The table lists formation energy, volume per atom and band gap for 21 crystals that contain magnesium, calculated with PBE in VASP 6.6.1. Band gaps from PBE are usually underestimated relative to measurement.

| crystal | structure | formation energy (eV/atom) | volume per atom (Å³) | band gap (eV) |
|---|---|---|---|---|
| Mg3PbS4 | R3m | -1.123 | 25.775 | 1.584 |
| Mg5AlIn | C2/m | -0.036 | 22.425 | 0.000 |
| MgS | rock salt | -1.434 | 17.816 | 2.750 |
| MgZn3HgS5 | R3m | -0.764 | 22.015 | 0.935 |
| Mg2Hg3Te4Se | R3m | -0.459 | 34.556 | 0.000 |
| Mg3Sn3Se2S4 | P2/c | -0.828 | 22.832 | 0.730 |
| MgHg5Se3S3 | P3m1 | -0.358 | 28.191 | 0.000 |
| MgZn3HgTe5 | R3m | -0.465 | 31.915 | 0.374 |
| Mg4ZrN4 | P-43m | -0.753 | 13.406 | 2.443 |
| MgRuSn4 | I4/mcm | -0.194 | 22.247 | 0.000 |
| Mg3Sn | P6_3/mmc | -0.111 | 22.752 | 0.000 |
| SrMg2 | cubic Laves | -0.102 | 31.403 | 0.000 |
| Mg5In2 | C2/m | -0.078 | 23.410 | 0.000 |
| MgAs2H4O8 | P-1 | -1.338 | 12.377 | 3.468 |
| Mg2TiGeS6 | R3 | -0.935 | 19.576 | 0.294 |
| MgAl | Fd-3m | 0.028 | 19.473 | 0.000 |
| MgZnMo2O8 | P2 | -2.064 | 11.282 | 2.357 |
| Mg2Zn2SiGeO8 | Imm2 | -2.129 | 10.222 | 2.305 |
| MgB2C2 | P-3m1 | -0.014 | 7.463 | 1.987 |
| MgPd3 | I4/mmm | -0.481 | 15.613 | 0.000 |
| MgSnN2 | Ima2 | 0.033 | 17.369 | 0.000 |

Crystals with a higher formation energy mostly have a smaller band gap. Compare MgB2C2 and MgPd3: formation energy -0.014 eV/atom against -0.481 eV/atom, band gap 1.987 eV against 0.000 eV. Here the higher formation energy comes with a band gap that is larger. MgSnN2 has the highest formation energy in the table (0.033 eV/atom), Mg2Zn2SiGeO8 the lowest (-2.129 eV/atom).